Computed values of Debye temperature, Poisson's ratio, elastic constant C11 and volume per atom for crystals that contain phosphorus

The table below lists the Debye temperature, Poisson's ratio, elastic constant C11 and volume per atom of 8 crystals that contain phosphorus, as calculated with PBE in SIESTA.

```
crystal              elastic Debye temperature (K)  Poisson's ratio  C11 (GPa)  volume per atom (Å³)
TiP (rock salt)                                584            0.244      320.0                 15.62
NaCdP (P6_3mc)                                 215            0.305       90.8                 25.64
GaP (R-3m)                                     411            0.212      131.4                 21.36
NbP (I4_1md)                                   528            0.267      320.6                 16.07
CuSnP2 (I-42d)                                 250            0.370       83.6                 22.03
Ti2PI (P-6m2)                                  378            0.238      136.8                 19.31
Ir2P (antifluorite)                            320            0.362      585.1                 14.58
NaSnP (P6_3mc)                                 243            0.246       72.1                 26.37
```

The largest volume per atom in the table is found for NaSnP, at 26.37 Å³, and the smallest volume per atom for Ir2P, at 14.58 Å³. The elastic constant C11 and the volume per atom are seen to move in opposite directions in most cases, so that crystals with a higher elastic constant C11 tend to show a smaller volume per atom. Exceptions do occur. For NaCdP, an elastic constant C11 of 90.8 GPa is found together with a volume per atom of 25.64 Å³, and for CuSnP2, an elastic constant C11 of 83.6 GPa together with a volume per atom of 22.03 Å³. Thus NaCdP has the higher elastic constant C11, but its volume per atom is larger.